**Electron affinity, ionisation energy and band gap of films with (110) faces**

Consider the 9 films with (110) faces in the table below, whose electron affinity, ionisation energy and band gap have been obtained from HSE06 calculations run in VASP. The calculations were done on structures relaxed beforehand with a separate method, r2SCAN.

| crystal | crystal structure | film | electron affinity (eV) | ionisation energy (eV) | band gap (eV) |
|---|---|---|---|---|---|
| K2O(110) | antifluorite | 6.7 Å | 1.4 | 3.26 | 1.89 |
| SrCaPCl(110) | P4/mmm | 12.1 Å | 2.3 | 3.77 | 1.51 |
| ScAlN2(110) | P4/mmm | 19.3 Å | 2.1 | 4.24 | 2.14 |
| Mg2Si(110) | antifluorite | 6.7 Å | 4.0 | 4.26 | 0.29 |
| AlN(110) | rock salt | 4.3 Å | 4.3 | 5.11 | 0.83 |
| HgTe(110) | zinc blende | 9.2 Å | 4.0 | 5.37 | 1.34 |
| CuI(110) | zinc blende | 12.6 Å | 2.7 | 5.60 | 2.91 |
| Ag2O3(110) | Fdd2 | 16.2 Å | 6.1 | 7.03 | 0.90 |
| PbO2(110) | rutile | 14.1 Å | 7.8 | 8.45 | 0.68 |

If we order the crystals by ionisation energy, the electron affinity mostly increases along the list, so a higher ionisation energy tends to come with a larger electron affinity. CuI(110) and AlN(110) go against this tendency. CuI(110) has the higher ionisation energy (5.60 eV against 5.11 eV), yet its electron affinity is smaller: 2.7 eV against 4.3 eV. Of all the crystals in the table, PbO2(110) has the highest ionisation energy, 8.45 eV, and K2O(110) the lowest, 3.26 eV.